Computed minimum direct gap and effective electron mass of crystals of two elements

For 7 crystals of two elements, minimum direct gap and effective electron mass were computed with RPBE+D3, using GPAW 26.7.0, and are collected below. Relaxation of the structures was done separately, with PBEsol, ahead of these runs. The column for mean atomic mass is fixed by each formula and was not calculated.

```
crystal             minimum direct gap (eV)  electron mass (mₑ)  mean atomic mass (u)
SnO2 (P3_221)                         1.953               0.337                 50.24
BAs (wurtzite)                        2.295               0.312                 42.87
BP (wurtzite)                         2.816               0.337                 20.89
BeTe (zinc blende)                    3.936               0.288                 68.31
MgO (rock salt)                       4.784               0.346                 20.15
SiO2 (P3_221)                         6.351               0.508                 20.03
BN (wurtzite)                         8.402               0.577                 12.41
```

As a rule, though with exceptions, the mean atomic mass is lower in crystals whose minimum direct gap is larger. Compared with BAs, BeTe has a larger minimum direct gap, 3.936 eV against 2.295 eV, and nevertheless a higher mean atomic mass, 68.31 u against 42.87 u. Replacing one element by the next one down its group lowers the minimum direct gap every time: BN 8.402 eV, BP 2.816 eV, BAs 2.295 eV. Looking down the minimum direct gap column, the values run from 1.953 eV for SnO2 to 8.402 eV for BN.